This section looks at 7 point defects in crystals that contain antimony. For each of them, the maximum shift of a host atom and outward shift of the neighbours were calculated with PBEsol, using VASP.

```
crystal	crystal structure	defect	max. shift of a host atom (Å)	mean outward shift of neighbours (Å)
Al3InSb4	Amm2	Sb-on-Al antisite (site 2 of 2), cell of 32 atoms	0.3	0.255
Al3SbAs2	Imm2	As-on-Al antisite (next to 2 As and 2 Sb), cell of 30 atoms	0.2	0.115
Ga5Sb2As3	R3m	Ga vacancy (site 5 of 5), cell of 29 atoms	0.4	-0.402
Sb4Te3Se3	C2/m	Te-on-Sb antisite (next to 4 Se and 2 Te), cell of 30 atoms	0.4	0.060
Mg14SnSb	Amm2	Sn-on-Mg antisite (site 1 of 7), cell of 32 atoms	0.0	0.008
LiSb	P4/mmm	Sb-on-Li antisite, cell of 32 atoms	0.1	0.072
Al4GaSb5	Imm2	Sb-on-Al antisite (site 1 of 2), cell of 30 atoms	0.3	0.261
```

In this table, there is no clear relation between the outward shift of the neighbours and the maximum shift of a host atom.